## Lattice parameter c and mean nearest-neighbour distance of crystals with the rutile structure

Given below are lattice parameter c and mean nearest-neighbour distance of 6 crystals with the rutile structure, as calculated with SevenNet-0+D3(BJ) using SevenNet.

| crystal | c (Å) | mean nearest-neighbour distance (Å) |
|---|---|---|
| CaBr2 | 4.330 | 2.884 |
| SiO2 | 2.686 | 1.769 |
| SnO2 | 3.233 | 2.075 |
| GeO2 | 2.902 | 1.894 |
| TiO2 | 2.961 | 1.956 |
| ZrO2 | 3.277 | 2.120 |

Of all entries, CaBr2 has the largest mean nearest-neighbour distance (2.884 Å) and SiO2 the smallest (1.769 Å). Ranking by lattice parameter c reproduces the ranking by mean nearest-neighbour distance exactly. A steady rise in mean nearest-neighbour distance is seen as one element moves down its group: SiO2 1.769 Å, GeO2 1.894 Å, SnO2 2.075 Å.